This table contains the elastic constant C11, Young's modulus and bulk modulus of 7 crystals that contain ruthenium. All values were obtained from calculations with PET-MAD-S 1.6 in UPET.

| crystal | C11 (GPa) | Young's modulus (GPa) | bulk modulus (GPa) |
|---|---|---|---|
| LaRuC (P4/nmm) | 187.57 | 124 | 97.13 |
| RuGe (P2_13) | 205.80 | 174 | 150.94 |
| TiNbRu2 (Heusler) | 312.21 | 226 | 169.23 |
| Al2CoRu (Heusler) | 346.25 | 314 | 199.39 |
| AlRu2Mo (Heusler) | 324.12 | 229 | 219.87 |
| Nb4Ru2CN (P-3m1) | 361.54 | 170 | 231.16 |
| NbRu2 (cubic Laves) | 344.61 | 220 | 249.43 |

The bulk modulus and the elastic constant C11 tend to increase together: crystals with a higher bulk modulus mostly show a higher elastic constant C11. AlRu2Mo departs from this tendency: its bulk modulus is higher than that of Al2CoRu (219.87 GPa against 199.39 GPa), yet its elastic constant C11 is lower (324.12 GPa against 346.25 GPa). The highest elastic constant C11 in the table belongs to Nb4Ru2CN, at 361.54 GPa, while the lowest is that of LaRuC, at 187.57 GPa.